Selected crystals of space group R-3: calculated band gaps

The 8 crystals of space group R-3 below are listed with their band gaps, computed by mBJ in VASP. The geometries were taken from a prior relaxation with r2SCAN. The column of mean atomic mass is obtained directly from the composition.

| crystal | mean atomic mass (u) | band gap (eV) |
|---|---|---|
| Mg6TeSeO12 | 27.2 | 4.651 |
| KAlC2O6 | 18.6 | 7.085 |
| RbAlC2O6 | 23.2 | 7.004 |
| NaNbO3 | 32.8 | 4.902 |
| CsAlC2O6 | 28.0 | 6.878 |
| LuInO3 | 67.6 | 4.468 |
| CdSnO3 | 55.8 | 3.048 |
| MgTiO3 | 24.0 | 4.564 |

Crystals with a larger band gap tend to have a lower mean atomic mass. An exception is NaNbO3: its band gap is larger than that of MgTiO3 (4.902 eV against 4.564 eV), yet its mean atomic mass is higher (32.8 u against 24.0 u). Mean band gap: 6.989 eV for the 3 crystals that contain carbon, 4.327 eV for the rest. Down the group, the band gap decreases at each step: KAlC2O6 7.085 eV, RbAlC2O6 7.004 eV, CsAlC2O6 6.878 eV.